Exercise: comparing surface energy and work function across films with (001) faces that contain oxygen

Let us work through a set of 9 films with (001) faces that contain oxygen. Their surface energy and work function were calculated with VASP 6.6.1 at the PBE level and are listed below.

```
crystal	crystal structure	film	surface energy (J/m²)	work function (eV)
Ti2O3(001)	Pnma	4.1 Å	1.7	3.72
Fe2NiO3(001)	I4/mmm	6.5 Å	0.4	3.95
WO2(001)	P4_2/mnm	6.8 Å	1.5	4.01
TiWO4(001)	P2_1/c	7.5 Å	1.1	4.26
RuO2(001)	rutile	7.8 Å	1.7	4.41
LiO2(001)	Pnnm	6.6 Å	0.4	4.85
TaMoO4(001)	P2_1/c	7.4 Å	1.1	4.99
Zr3HfO8(001)	Immm	3.5 Å	1.8	5.73
ZnBi2O6(001)	P4_2/mnm	14.9 Å	1.4	6.72
```

Plotting work function against surface energy for this table would show a scatter without a clear trend. Reading down the work function column, ZnBi2O6(001) has the largest value at 6.72 eV, and Ti2O3(001) has the smallest at 3.72 eV.